# Computed formation energy and mean nearest-neighbour distance for crystals that contain indium

I computed the formation energy and mean nearest-neighbour distance of 9 crystals that contain indium at the PET-OMat-S level with UPET 0.3.1, and the table below summarizes the values. The mean atomic mass follows from the formula alone and is not a result of the calculations. Calculations of this kind cannot tell whether every crystal listed here can be synthesised, and some are known only as computed structures.

| crystal | structure | formation energy (eV/atom) | mean atomic mass (u) | mean nearest-neighbour distance (Å) |
|---|---|---|---|---|
| In3W | Fm-3m | 0.90 | 132 | 3.05 |
| InCo3AgBi | P-6m2 | 0.48 | 101 | 2.61 |
| In3Ni2Cu3Pd4 | P3m1 | -0.20 | 90 | 2.60 |
| GaIn4As2P3 | R3m | -0.23 | 77 | 2.56 |
| In2PN | P-3m1 | 0.41 | 69 | 2.52 |
| Ga3InAs2P2 | P3m1 | -0.30 | 67 | 2.45 |
| ScGaInN3 | P3m1 | -0.54 | 45 | 2.23 |
| InAlN2 | Pm | -0.34 | 42 | 2.12 |
| Al7InN8 | P3m1 | -1.24 | 26 | 1.91 |

- The formation energy ranges from -1.24 eV/atom for Al7InN8 to 0.90 eV/atom for In3W.
- As a rule, though with some exceptions, I find a higher formation energy for crystals whose mean atomic mass is higher.
- For In3Ni2Cu3Pd4 and In2PN, the trend is reversed: In3Ni2Cu3Pd4 has the higher mean atomic mass of the two (90 u and 69 u), but the formation energy of In3Ni2Cu3Pd4 (-0.20 eV/atom) is lower than that of In2PN (0.41 eV/atom).
- Averaged over the 4 crystals that contain nitrogen, the formation energy is -0.43 eV/atom. For the remaining crystals, the mean is 0.13 eV/atom.